Mean nearest-neighbour distance, band gap and shear modulus of crystals that contain barium

We calculated the mean nearest-neighbour distance, band gap and shear modulus of 9 crystals that contain barium with PBEsol. The calculations were run in VASP. The results are in the table. The mean atomic mass is not a calculated result. It follows from the formula.

| crystal | structure | mean nearest-neighbour distance (Å) | band gap (eV) | shear modulus (GPa) | mean atomic mass (u) |
|---|---|---|---|---|---|
| Ba2MgS3 | P-3m1 | 2.930 | 1.859 | 23 | 65.86 |
| Ba3SrF8 | Pm-3m | 2.568 | 6.517 | 28 | 54.30 |
| Ba3SnO | Pm-3m | 2.917 | 0.000 | 28 | 109.34 |
| BaAlSn | P-6m2 | 3.004 | 0.000 | 30 | 94.34 |
| BaMgS2 | P4/mmm | 2.952 | 0.806 | 30 | 56.44 |
| Ba2SO | P4/mmm | 2.997 | 1.528 | 30 | 80.68 |
| BaAl4 | Fmmm | 2.835 | 0.000 | 32 | 49.05 |
| Ba2ZrTaO6 | Fm-3m | 2.212 | 0.000 | 93 | 64.28 |
| Ba2MnCrO6 | P4/mmm | 2.104 | 0.000 | 110 | 47.76 |

- Crystals with a larger band gap mostly have a lower shear modulus. This is a trend, not a strict rule.
- The trend does not hold for BaMgS2 and Ba3SnO. BaMgS2 has a band gap of 0.806 eV and Ba3SnO one of 0.000 eV. Still, the shear modulus of BaMgS2 is higher: 30 GPa against 28 GPa.
- Ba2MnCrO6 has the highest shear modulus in the table, at 110 GPa. Ba2MgS3 has the lowest shear modulus, at 23 GPa.
- We split the table into two groups. The 4 crystals that contain oxygen have a mean shear modulus of 65 GPa. The others average 29 GPa.